This table collects calculated Poisson's ratio and Young's modulus for 15 crystals of the CsCl type. The method throughout is PET-OMAD-S, and the program is UPET 0.3.1.

| crystal | Poisson's ratio | Young's modulus (GPa) |
|---|---|---|
| ReW | 0.373 | 250.62 |
| BeCu | 0.287 | 175.42 |
| MgRh | 0.280 | 160.37 |
| TaMo | 0.386 | 147.48 |
| VMo | 0.390 | 141.56 |
| ScCu | 0.304 | 106.22 |
| LiPd | 0.316 | 90.69 |
| YZn | 0.282 | 77.68 |
| YIr | 0.404 | 77.62 |
| MgZr | 0.316 | 76.72 |
| TaV | 0.430 | 71.66 |
| YCd | 0.318 | 63.29 |
| SrHg | 0.255 | 46.18 |
| CaTl | 0.302 | 41.05 |
| SrMg | 0.252 | 29.57 |

The Poisson's ratio ranges from 0.252 for SrMg to 0.430 for TaV. In this table the Poisson's ratio and the Young's modulus show no clear relation to each other.